## Mean nearest-neighbour distance, work function and density of states near the Fermi level of films with (001) faces that contain tantalum: calculated values

Using VASP with PBEsol, I calculated the mean nearest-neighbour distance, work function and density of states near the Fermi level of 10 films with (001) faces that contain tantalum, and these are the values.

| crystal | crystal structure | film | mean nearest-neighbour distance (Å) | work function (eV) | DOS within 0.2 eV of the Fermi level (states/eV per atom) |
|---|---|---|---|---|---|
| TaNbW(001) | – | 10 Å, Ta at the surface | 2.720 | 4.142 | 1.1 |
| Ta(001) | bcc | 14.8 Å | 2.789 | 3.895 | 1.0 |
| Ta2W7(001) | – | 14 Å, Ta at the surface | 2.720 | 4.169 | 0.9 |
| TaReW(001) | – | 14 Å, Re at the surface | 2.659 | 4.744 | 0.6 |
| TaWMo(001) | – | 14 Å, Mo at the surface | 2.699 | 4.570 | 0.6 |
| TaNi2(001) | I4/mmm | 15.6 Å | 2.553 | 5.161 | 0.6 |
| Ta2C(001) | Pbcn | 10.7 Å | 2.125 | 3.618 | 0.5 |
| Ta2FeNiB4(001) | – | 8 Å, Fe at the surface | 1.987 | 4.805 | 0.5 |
| Ta2NiPtB4(001) | – | 8 Å, Pt at the surface | 1.980 | 5.307 | 0.4 |
| TaNbC2(001) | – | 9 Å, Nb at the surface | 2.131 | 3.589 | 0.4 |

For the 4 crystals that contain tungsten, the density of states near the Fermi level averages 0.8 states/eV per atom, while the others average 0.6 states/eV per atom. As a tendency, I see a larger mean nearest-neighbour distance in the crystals whose density of states near the Fermi level is higher. Ta2FeNiB4(001) and TaNbC2(001) go against this. Ta2FeNiB4(001) has the higher density of states near the Fermi level of the two (0.5 states/eV per atom against 0.4 states/eV per atom), but its mean nearest-neighbour distance of 1.987 Å is smaller than the 2.131 Å of TaNbC2(001).